The calculations cover 8 crystals of space group P-6m2. They were run with PBEsol in GPAW 26.7.0. The table collects the resulting volume per atom and formation energy.

```
crystal	volume per atom (Å³)	formation energy (eV/atom)
Y2TlP3	22.6	-0.80
Zr4AlPb	21.0	-0.33
TaNbAl6	15.8	-0.19
Ba2Ag2CS	23.0	-0.10
Zr4AlSn	20.6	-0.47
HfCo6Si3Ge3	12.3	-0.50
Fe2AsCl	15.5	0.06
Y2GaAs3	22.7	-0.86
```

The highest formation energy in the table is that of Fe2AsCl. The lowest is that of Y2GaAs3. Compare the volume per atom with the formation energy. No clear pattern connects the two in this table. The volume per atom of Ba2Ag2CS is 23.0 Å³, and that of Y2GaAs3 is 22.7 Å³. These are close. The formation energy is not: -0.10 eV/atom for Ba2Ag2CS, -0.86 eV/atom for Y2GaAs3.